For 7 films that contain cadmium, we calculated the ionisation energy, band gap and electron affinity with PBEsol, running GPAW. Here is what came out. All geometries come from an earlier relaxation with r2SCAN.

```
crystal,crystal structure,film,ionisation energy (eV),band gap (eV),electron affinity (eV)
CsCdBr3(10-10),P6_3/mmc,19.8 Å,5.8,2.933,2.876
Cd4TeSeS2(010),Cm,4.3 Å,5.9,2.443,3.480
MgCd2Te2Se(010),Cm,9.0 Å,5.7,1.771,3.912
MgCd5SeS5(10-10),P31m,6.2 Å,6.2,2.155,4.031
Zn2CdS3(100),Cmc2_1,17.8 Å,6.2,1.958,4.268
Cd3SeS2(010),Imm2,18.8 Å,5.8,1.069,4.766
ZnCdO2(11-20),P3m1,8.4 Å,5.7,0.718,4.990
```

The band gap is largest for CsCdBr3(10-10) and smallest for ZnCdO2(11-20), with values of 2.933 eV and 0.718 eV. As a rough rule here, the larger the band gap, the smaller the electron affinity. The trend does not hold for MgCd5SeS5(10-10) compared with MgCd2Te2Se(010). With 2.155 eV against 1.771 eV, MgCd5SeS5(10-10) has the larger band gap, but its electron affinity of 4.031 eV is larger than that of MgCd2Te2Se(010), which is 3.912 eV.